The following table gives calculated maximum shift of a host atom and outward shift of the neighbours for 15 point defects in crystals that contain gallium. The calculations used GFN1-xTB as implemented in tblite.

| crystal | crystal structure | defect | max. shift of a host atom (Å) | mean outward shift of neighbours (Å) |
|---|---|---|---|---|
| Al3GaAs2P2 | Pm | As-on-P antisite (next to 3 Al and 1 Ga), cell of 32 atoms | 0.05 | 0.05 |
| Al2GaAs2P | P3m1 | Al-on-Ga antisite, cell of 24 atoms | 0.06 | -0.06 |
| Al2Ga2As3P | Cm | As-on-P antisite, cell of 32 atoms | 0.06 | 0.05 |
| GaAlP2 | R3m | Ga-on-Al antisite, cell of 28 atoms | 0.06 | 0.06 |
| AlGa5As6 | R3 | Ga-on-Al antisite, cell of 48 atoms | 0.07 | 0.07 |
| AlGa2As3 | Imm2 | Ga-on-Al antisite, cell of 30 atoms | 0.07 | 0.07 |
| Al4GaAs5 | I-4 | Ga-on-Al antisite, cell of 30 atoms | 0.07 | 0.07 |
| AlGa4As5 | R3m | Al-on-Ga antisite (site 3 of 4), cell of 40 atoms | 0.07 | -0.06 |
| Ga3AlAs4 | P3m1 | Ga-on-Al antisite, cell of 32 atoms | 0.08 | 0.06 |
| Al3Ga3As2P4 | Pmm2 | As-on-Al antisite (site 1 of 3), cell of 24 atoms | 0.21 | 0.19 |
| GaAs | NiAs type | As vacancy, cell of 35 atoms | 0.24 | 0.23 |
| GaB5As6 | Cm | Ga-on-B antisite (site 4 of 5), cell of 36 atoms | 0.30 | 0.23 |
| Al2Ga3InP6 | Cm | P vacancy (site 6 of 6), cell of 23 atoms | 0.39 | -0.07 |
| AlGa6As7 | R3m | As vacancy (site 6 of 7), cell of 41 atoms | 0.71 | -0.32 |
| Ga4SbAs3 | P-43m | Ga vacancy, cell of 31 atoms | 0.83 | -0.33 |

Knowing the maximum shift of a host atom of one of these crystals gives little indication of its outward shift of the neighbours.